## The band gaps of crystals that contain selenium

In this example, the unnamed code and HSEsol were used to calculate the band gaps for 10 crystals that contain selenium, and the results are collected in the table below. These calculations start from structures that had already been relaxed with r2SCAN. The column with the mean atomic mass is worked out from the formula and is not an output of the calculations.

| crystal | structure | band gap (eV) | mean atomic mass (u) |
|---|---|---|---|
| PdSe2 | Pa-3 | 0.000 | 88.1 |
| W2MoSe9 | Cmmm | 0.000 | 97.9 |
| Ge4TeSe2S5 | Cm | 0.000 | 61.4 |
| Na3InSe2 | Pmmm | 0.000 | 57.0 |
| PdTeSe | P2_13 | 0.000 | 104.3 |
| Hf4TeSe2S5 | Cm | 0.600 | 96.7 |
| Yb4SeS3 | Pm-3m | 0.648 | 108.4 |
| Yb2SeS | P4/mmm | 0.714 | 114.3 |
| InAgSe2 | I-42d | 0.801 | 95.2 |
| Mg2SeS | I-42d | 3.821 | 39.9 |

A first guess might be that mean atomic mass and band gap go together, but in this table they show no clear relation.